This table gives the change in volume per atom and distance to the site's neighbours of 7 point defects in crystals that contain tellurium as calculated with r2SCAN+D3(BJ) in VASP 6.6.1.

| crystal | crystal structure | defect | change in volume (%) | mean distance to neighbours (Å) |
|---|---|---|---|---|
| Hf2TeSe3 | P-3m1 | 25% Nb | -3.926 | 2.69 |
| Te | P3_121 | 3.7% I | 1.856 | 3.07 |
| Sb4Te5Se | R3m | 6.67% As | -2.217 | 2.74 |
| In2TeSe | P6_3mc | Pb-doped, cell of 32 atoms | 0.823 | 2.97 |
| Zr3Te2 | I4/mmm | I-doped, cell of 25 atoms | 0.411 | 3.00 |
| GaTe | P-6m2 | P-doped, cell of 32 atoms | -3.033 | 2.35 |
| Sb2Te3 | R-3m | 7.14% Mg | -1.321 | 2.98 |

Crystals with a larger distance to the site's neighbours tend to have a larger change in volume per atom as well. The tendency does not hold for Hf2TeSe3 with 25% Nb compared with P-doped GaTe. With 2.69 Å its distance to the site's neighbours is larger than the 2.35 Å of P-doped GaTe, while its change in volume per atom of -3.926 % is smaller than -3.033 %.